# Calculated density, volume per atom and formation energy for crystals of four elements

The table lists the density, volume per atom and formation energy of 7 crystals of four elements, calculated with r2SCAN-L in VASP 6.6.1.

| crystal | density (g/cm³) | volume per atom (Å³) | formation energy (eV/atom) |
|---|---|---|---|
| TaNbCN (Pmm2) | 11.1 | 11.2 | -0.801 |
| Ni2Pd2SiGe (P4mm) | 9.0 | 13.3 | -0.489 |
| AlAu2BSe4 (I-4) | 7.1 | 21.9 | -0.234 |
| WMoSi2C4 (P3m1) | 6.9 | 11.5 | 0.137 |
| GaIn4B3Sb8 (P3m1) | 5.7 | 27.7 | 0.231 |
| AlGaInP3 (I4mm) | 4.4 | 19.3 | -0.173 |
| LiAlC2O6 (R-3) | 3.0 | 8.6 | -2.034 |

GaIn4B3Sb8 has the highest formation energy in the table, and LiAlC2O6 has the lowest formation energy. Where the volume per atom is larger, the formation energy is usually higher too.

Compared with WMoSi2C4, AlAu2BSe4 has a larger volume per atom (21.9 Å³ against 11.5 Å³) but a lower formation energy (-0.234 eV/atom against 0.137 eV/atom), contrary to the trend. For the 3 crystals that contain carbon, the mean formation energy is -0.899 eV/atom. The remaining crystals average -0.166 eV/atom.